**Calculated volume per atom and density of elemental crystals**

Calculations with spline MEAM in LAMMPS gave the volume per atom and density of 19 elemental crystals. The table below shows the results.

```
crystal  structure  volume per atom (Å³)  density (g/cm³)
Si           I-43m                  22.0            2.120
Si            Cmcm                  21.0            2.219
Si            C2/m                  20.3            2.293
Si        P6_3/mmc                  20.1            2.324
Si         diamond                  20.0            2.330
Ta        P4_2/mnm                  18.5           16.231
Ta             bcc                  18.4           16.371
Ti             fcc                  17.8            4.459
Ti             bcc                  17.5            4.540
Ti             hcp                  17.4            4.569
Ti          P6/mmm                  17.2            4.610
W              hcp                  16.2           18.810
W              bcc                  16.2           18.840
W              fcc                  16.1           18.913
Mo          P6/mmm                  16.0            9.983
Mo             bcc                  15.9           10.028
W            Pm-3n                  15.9           19.229
Mo             hcp                  15.3           10.419
Mo             fcc                  15.2           10.489
```

Among these crystals, the density is highest for W (Pm-3n) and lowest for Si (I-43m). The values are 19.229 g/cm³ and 2.120 g/cm³. Crystals with a larger volume per atom mostly have a lower density. The tendency does not hold for Ta (P4_2/mnm) and Ti (P6/mmm). The volume per atom of Ta (P4_2/mnm) is larger: 18.5 Å³ against 17.2 Å³. But its density is higher: 16.231 g/cm³ against 4.610 g/cm³. In Ta (P4_2/mnm), each atom occupies more space than in Ti (P6/mmm). Even so, Ta (P4_2/mnm) is denser. Its atoms weigh 180.9 u on average, while those of Ti (P6/mmm) weigh 47.9 u. As density is mass per volume, the heavier atoms account for the difference. W (hcp) and Mo (P6/mmm) show how the density can differ at a similar volume per atom. The volume per atom is 16.2 Å³ and 16.0 Å³. The density is 18.810 g/cm³ and 9.983 g/cm³. The mean density is 18.948 g/cm³ for the 4 crystals that contain tungsten. It is 6.866 g/cm³ for the rest.